The table summarizes PBEsol results from VASP 6.6.1 for the density, lattice parameter a, Debye temperature and Drude plasma energy of 14 crystals of the Cu3Au type that contain platinum.

```
crystal  density (g/cm³)   a (Å)  elastic Debye temperature (K)  Drude plasma energy (eV)
TiPt3             17.747  3.8983                            360                      2.61
VPt3              18.250  3.8683                            356                      4.55
LuPt3             19.543  4.0123                            292                      4.90
YPt3              16.698  4.0624                            298                      4.99
MnPt3             18.313  3.8720                            326                      6.15
AgPt3             18.854  3.9375                            270                      6.61
Ni3Pt             13.211  3.5999                            409                      6.64
Au3Pt             19.814  4.0386                            151                      6.89
Pd3Pt             14.614  3.8808                            275                      7.30
Pt3Ru             19.544  3.8779                            341                      7.65
PdPt3             19.319  3.9029                            264                      7.80
PtMo3             13.261  3.9251                            426                      7.85
PtRu3             15.100  3.7983                            515                      8.93
PtRh3             15.094  3.8127                            443                      9.34
```

The Debye temperature spans from 151 K for Au3Pt up to 515 K for PtRu3. Broadly, crystals with a larger lattice parameter a tend to have a lower Debye temperature. Still, there are departures from the trend, such as PtMo3 and MnPt3. Here PtMo3 has the larger lattice parameter a, at 3.9251 Å against 3.8720 Å, while its Debye temperature is higher, at 426 K against 326 K. Compare AgPt3 (lattice parameter a 3.9375 Å, Debye temperature 270 K) with PtMo3 (lattice parameter a 3.9251 Å, Debye temperature 426 K): nearly equal in lattice parameter a, yet clearly apart in Debye temperature.